For this table we took 8 crystals that contain oxygen and ran HF calculations in VASP 6.6.1 to get their densities. Mean atomic mass was taken straight from the formula rather than from the calculations.

| crystal | density (g/cm³) | mean atomic mass (u) |
|---|---|---|
| CdO (rock salt) | 8.0 | 64.20 |
| NiO (zinc blende) | 5.6 | 37.35 |
| MnO (rock salt) | 5.1 | 35.47 |
| SrO (rock salt) | 4.8 | 51.81 |
| MgO (rock salt) | 3.6 | 20.15 |
| MgO (WC type) | 3.5 | 20.15 |
| CaO (rock salt) | 3.2 | 28.04 |
| SiO (CsCl type) | 3.1 | 22.04 |

The highest density in the table belonged to CdO (8.0 g/cm³), and the lowest density belonged to SiO (3.1 g/cm³). When we lined up mean atomic mass against density, the crystals with a higher mean atomic mass mostly had a higher density too, though not in every case. Take CaO and MgO (rock salt). CaO had a higher mean atomic mass (28.04 u vs. 20.15 u) but a lower density (3.2 g/cm³ vs. 3.6 g/cm³), which went against the trend. Even with heavier atoms, CaO ended up less dense than MgO (rock salt), since its volume per atom was 14.4 Å³ and that of MgO (rock salt) was only 9.2 Å³. The series MgO (rock salt) 3.6 g/cm³, CaO 3.2 g/cm³, SrO 4.8 g/cm³ showed no steady trend in density down the group.